This table lists the formation energy, density and volume per atom of 14 crystals that contain tellurium, which I calculated with rev-vdW-DF2 in VASP. Note on the mean atomic mass: it is derived from the formula, not from the calculations.

| crystal | structure | formation energy (eV/atom) | density (g/cm³) | volume per atom (Å³) | mean atomic mass (u) |
|---|---|---|---|---|---|
| PtMoTe4 | P-3m1 | -0.14 | 8.7 | 25.57 | 134 |
| ZrWTe3Se | P3m1 | -0.51 | 7.7 | 26.52 | 123 |
| InGeSb3Te7 | P3m1 | -0.15 | 6.4 | 31.34 | 120 |
| RhTe2 | CdI2 type | -0.38 | 8.2 | 24.15 | 119 |
| InGeSbTe4 | Cm | -0.16 | 6.3 | 30.93 | 117 |
| Cd4SnTe4S | R3m | -0.34 | 6.8 | 27.23 | 111 |
| NbGe2SbTe5 | P3m1 | -0.09 | 6.5 | 28.12 | 111 |
| Sn2Te5SeC | P3m1 | 0.37 | 6.4 | 27.79 | 107 |
| Sn3Te2Se4 | P-3m1 | -0.24 | 6.1 | 27.93 | 103 |
| Ga6Te7Se2 | C2/m | -0.23 | 6.3 | 25.64 | 98 |
| ScSiTe3 | P-31m | -0.67 | 5.0 | 30.20 | 91 |
| Ta4TeS7 | R3m | -1.08 | 7.2 | 20.54 | 90 |
| KNaAlGaTe4 | I222 | -0.69 | 4.6 | 30.21 | 84 |
| Mo2TeS3 | P-3m1 | -0.79 | 5.9 | 19.58 | 69 |

I find the highest density for PtMoTe4 (8.7 g/cm³) and the lowest density for KNaAlGaTe4 (4.6 g/cm³). Crystals with a higher density mostly have a higher mean atomic mass as well.

Against this tendency, the mean atomic mass of Ta4TeS7 (90 u) is lower than that of InGeSbTe4 (117 u), although Ta4TeS7 has a higher density (7.2 g/cm³ against 6.3 g/cm³). InGeSbTe4 is the less dense of the two even though its atoms are heavier. The reason is that they take up more room, 30.93 Å³ per atom against 20.54 Å³ for Ta4TeS7, and density is the mean atomic mass divided by the volume per atom.